**Computed maximum atomic spin moment and band gap on the k-point mesh for crystals that contain oxygen**

The table lists the maximum atomic spin moment and band gap on the k-point mesh of 13 crystals that contain oxygen, as calculated with r2SCAN in VASP. All structures had previously been relaxed using PBE+U. Zero stands for any gap under 0.1 eV. No calculation is involved in the mean atomic mass, which is fixed by the formula.

| crystal | structure | max. spin moment of an atom (μB) | gap on the k-point mesh (eV) | mean atomic mass (u) |
|---|---|---|---|---|
| CaMnB3O7 | Cmme | 3.75 | 0.47 | 20 |
| Mg6MnNiO8 | P4/mmm | 4.45 | 0.00 | 24 |
| VSO3F | P2_1/c | 1.88 | 0.63 | 25 |
| CrNiSiO5 | C2/c | 2.30 | 0.00 | 27 |
| Ti2CrNiO6 | R3 | 3.19 | 0.00 | 30 |
| Ca4Fe6O13 | Fmm2 | 3.97 | 2.24 | 31 |
| K2NiSe2O6 | R-3m | 1.69 | 2.99 | 36 |
| Sr4ZrMn3O12 | Cmmm | 2.88 | 0.00 | 40 |
| BaCr2O5 | C2/m | 2.76 | 0.00 | 40 |
| NaCo2SbO4 | P4/nmm | 2.56 | 1.20 | 41 |
| Sr3CrRhO6 | R-3c | 2.88 | 1.90 | 47 |
| Cr2Pb4O7 | Cmce | 2.81 | 0.94 | 80 |
| Tl3Ni2O4 | Fddd | 1.68 | 0.00 | 88 |

The band gap on the k-point mesh and the mean atomic mass do not appear to be related in any clear way here.